Here you will find 13 single layers, each with its energy above the bulk and mean nearest-neighbour distance. None of these values are measured. They come from PET-OMat-S+D3(BJ) calculations run in UPET.

| crystal | energy above the bulk (J/m²) | mean nearest-neighbour distance (Å) |
|---|---|---|
| NbBiC2 | 0.567 | 2.13 |
| TiBrN | 0.287 | 2.20 |
| SiGeP2 | 0.334 | 2.30 |
| HfBrN | 0.317 | 2.33 |
| LaNbN2Cl2 | 0.312 | 2.33 |
| ZrBrN | 0.310 | 2.39 |
| CaMg2Cl6 | 0.197 | 2.53 |
| CrGeTe3 | 0.426 | 2.59 |
| GaAgBr4 | 0.226 | 2.60 |
| GaIn5Te2Se4 | 0.309 | 2.67 |
| HfSn2Se6 | 0.360 | 2.70 |
| ScAsTeSe2 | 0.614 | 2.72 |
| In2BiSbTe6 | 0.436 | 2.96 |

The energy above the bulk ranges from 0.197 J/m² for CaMg2Cl6 to 0.614 J/m² for ScAsTeSe2. Within this set, there is no clear link between mean nearest-neighbour distance and energy above the bulk. The mean energy above the bulk is 0.446 J/m² among the 4 crystals that contain tellurium and 0.323 J/m² among the others.